The following table covers 7 crystals of space group P4/mbm. Their mean nearest-neighbour distance and formation energy are not measured values but results of PET-OMAD-S calculations that I carried out with UPET 0.3.1. The mean atomic mass follows directly from the formula and does not depend on the calculations.

```
crystal,mean nearest-neighbour distance (Å),formation energy (eV/atom),mean atomic mass (u)
Li2Pb5,3.1404,-0.12,149.98
La2InRh2,2.8859,-0.71,119.69
Li2Sn5,3.0123,-0.24,86.78
Nb3C2,2.2914,-0.30,60.55
Nb3B2,2.2203,-0.69,60.07
Li2Ge5,2.7175,-0.12,53.86
ScB2C2,1.7069,-0.42,18.12
```

The mean nearest-neighbour distance is largest for Li2Pb5 and smallest for ScB2C2, with values of 3.1404 Å and 1.7069 Å. Where one crystal has a larger mean nearest-neighbour distance than another, its mean atomic mass is in most cases higher too. Li2Sn5 does not fit this tendency: its mean nearest-neighbour distance is larger than that of La2InRh2 (3.0123 Å against 2.8859 Å), yet its mean atomic mass is lower (86.78 u against 119.69 u). For Li2Ge5 2.7175 Å, Li2Sn5 3.0123 Å, Li2Pb5 3.1404 Å, which varies only one element down a group of the periodic table, the mean nearest-neighbour distance rises from each member to the next.